We calculated the distance to the site's neighbours and maximum atomic spin moment of 11 point defects in crystals that contain silicon. The method was PBEsol, and the runs were done in Quantum ESPRESSO.

| crystal | crystal structure | defect | mean distance to neighbours (Å) | max. spin moment of an atom (μB) |
|---|---|---|---|---|
| In2Si2O7 | C2/m | 14.3% N | 1.679 | 0.466 |
| Rb2SiF6 | Fm-3m | O-doped, cell of 36 atoms | 1.730 | 0.656 |
| SnSiO4 | P2 | 4.17% N | 1.769 | 0.495 |
| TiSi3O8 | P2/m | 12.5% N | 1.824 | 0.559 |
| Si3N4 | P6_3/m | 12.5% C | 1.837 | 0.358 |
| TiSi2GeO8 | Immm | N-doped, cell of 36 atoms | 1.881 | 0.543 |
| TiSiO4 | P2 | Sb-doped, cell of 36 atoms | 1.969 | 0.149 |
| SiGeO4 | P2_1/c | Ag-doped, cell of 36 atoms | 2.008 | 0.362 |
| Si5GeN8 | Pm | S-doped, cell of 28 atoms | 2.169 | 0.047 |
| SiO2 | C2 | As-doped, cell of 36 atoms | 2.284 | 0.300 |
| SiGeN2O | P2_1 | 8.33% S | 2.295 | 0.138 |

SiGeN2O with 8.33% S has the largest distance to the site's neighbours here, 2.295 Å. In2Si2O7 with 14.3% N has the smallest, 1.679 Å. The distance to the site's neighbours and the maximum atomic spin moment tend to go opposite ways. A larger distance to the site's neighbours usually comes with a smaller maximum atomic spin moment. There can be exceptions. TiSi3O8 with 12.5% N and In2Si2O7 with 14.3% N break the pattern. The distance to the site's neighbours of TiSi3O8 with 12.5% N is larger: 1.824 Å against 1.679 Å. But its maximum atomic spin moment is larger: 0.559 μB against 0.466 μB. Take the 4 crystals that contain germanium as one group. Their distance to the site's neighbours averages 2.088 Å. Everything else averages 1.870 Å.